Density of states near the Fermi level, distance to the site's neighbours and change in volume per atom of tin-doped crystals

For 11 tin-doped crystals, the table gives the density of states near the Fermi level, distance to the site's neighbours and change in volume per atom that HSE06 calculations in the unnamed code yield.

\begin{tabular}{lrrrrr}
\hline
crystal & crystal structure & defect & DOS within 0.4 eV of the Fermi level (states/eV per atom) & mean distance to neighbours (Å) & change in volume (\%) \\
\hline
MoP & WC type & Sn-doped, cell of 36 atoms & 0.327 & 2.59 & 2.32 \\
TiS & WC type & Sn-doped, cell of 36 atoms & 0.181 & 2.63 & 2.50 \\
InNi & CsCl type & Sn-doped, cell of 32 atoms & 0.309 & 2.65 & 0.08 \\
Cr3Si & Pm-3n & Sn-doped, cell of 32 atoms & 0.464 & 2.68 & 3.18 \\
TiAlCu2 & Heusler & Sn-doped, cell of 32 atoms & 0.347 & 2.69 & 1.48 \\
La2MgZn3Al4 & P-4m2 & Sn-doped, cell of 30 atoms & 0.265 & 2.74 & 1.16 \\
AlCuPt2 & P4/mmm & Sn-doped, cell of 32 atoms & 0.179 & 2.76 & 1.69 \\
Pt2Si & I4/mmm & Sn-doped, cell of 24 atoms & 0.268 & 2.76 & 2.61 \\
GaMo2C & P6\_3/mmc & Sn-doped, cell of 32 atoms & 0.456 & 2.94 & 1.50 \\
Ti2GaC & P6\_3/mmc & Sn-doped, cell of 32 atoms & 0.248 & 2.97 & 0.94 \\
InTe & rock salt & Sn-doped, cell of 32 atoms & 0.398 & 3.13 & 0.47 \\
\hline
\end{tabular}

The density of states near the Fermi level does not follow the distance to the site's neighbours in any clear way here.